## Comparing crystals of three elements by volume per atom and transverse speed of sound

The table brings together 10 crystals of three elements and their volume per atom and transverse speed of sound, every figure the result of a calculation with PET-OMAD-S, run in UPET.

| crystal | structure | volume per atom (Å³) | transverse speed of sound (km/s) |
|---|---|---|---|
| Si5SnC6 | Cm | 11.2 | 5.9 |
| Mg3ZnO4 | Cmmm | 9.5 | 4.9 |
| LiMgP | half-Heusler | 17.7 | 4.6 |
| NbAlO4 | C2/c | 9.4 | 4.2 |
| La2SO2 | P-3m1 | 19.6 | 2.7 |
| Mg3Cd5Si4 | P-43m | 21.1 | 2.3 |
| Ga2In3As5 | Cm | 25.9 | 2.3 |
| Rb3KCl4 | Pm-3m | 34.0 | 1.8 |
| AlTlSb2 | P-4m2 | 32.6 | 1.8 |
| Cs3KH4 | Pm-3m | 28.8 | 1.6 |

The volume per atom and the transverse speed of sound pull in opposite directions for most of these crystals, a larger volume per atom generally coming with a lower transverse speed of sound. The comparison of Si5SnC6 with NbAlO4 goes against the trend. With 11.2 Å³ to 9.4 Å³, Si5SnC6 has the larger volume per atom, but with 5.9 km/s to 4.2 km/s, its transverse speed of sound is the higher of the two.